Computed effective hole mass, volume per atom and Debye temperature for crystals of space group C2 that contain phosphorus

Here are the calculated effective hole mass, volume per atom and Debye temperature of 18 crystals of space group C2 that contain phosphorus. Method: PBEsol, run in the unnamed plane-wave code.

| crystal | hole mass (mₑ) | volume per atom (Å³) | elastic Debye temperature (K) |
|---|---|---|---|
| Ga3InB2P6 | 0.3 | 17.46 | 496.8 |
| Zn3Si2GeP6 | 0.2 | 18.99 | 466.0 |
| Zn3SiGe2P6 | 0.2 | 19.33 | 443.9 |
| Ga4Cu2P2SeS3 | 0.2 | 19.40 | 365.2 |
| Al2Ga3InP6 | 0.2 | 21.03 | 422.7 |
| Mg2Si2AsP3 | 0.3 | 21.31 | 407.0 |
| Al2Ga4As3P3 | 0.2 | 21.43 | 393.6 |
| Zn2Ge2SbP3 | 0.2 | 21.54 | 360.7 |
| Cd2Si2AsP3 | 0.2 | 21.55 | 354.8 |
| Al4GaInAs2P4 | 0.3 | 21.92 | 403.1 |
| Mg2Si2As3P | 0.2 | 22.61 | 343.3 |
| Cd2Ge2AsP3 | 0.1 | 22.78 | 312.3 |
| Cd2SiGeAs2P2 | 0.1 | 22.84 | 309.8 |
| GaPSe2S2 | 0.6 | 23.77 | 231.1 |
| ScPSe2S2 | 1.1 | 23.88 | 241.7 |
| Mg2Ge2As3P | 0.2 | 23.89 | 298.5 |
| Mg2GeSnAs2P2 | 0.2 | 24.64 | 295.7 |
| AlGaP2Se8 | 0.5 | 24.83 | 199.9 |

- Of all crystals here, Ga3InB2P6 has the highest Debye temperature (496.8 K) and AlGaP2Se8 the lowest Debye temperature (199.9 K).
- Where the Debye temperature is higher, the volume per atom is usually smaller.
- Not all crystals follow this. Mg2Si2AsP3 has a higher Debye temperature than Ga4Cu2P2SeS3, 407.0 K against 365.2 K. Its volume per atom, 21.31 Å³, is still larger than the 19.40 Å³ of Ga4Cu2P2SeS3.
- The same holds for Al4GaInAs2P4 and Zn2Ge2SbP3. Al4GaInAs2P4 has a higher Debye temperature than Zn2Ge2SbP3 (403.1 K and 360.7 K). Its volume per atom, however, is larger (21.92 Å³ and 21.54 Å³).
- Crystals that contain selenium (4 of them) average 259.5 K in Debye temperature, the rest 379.2 K.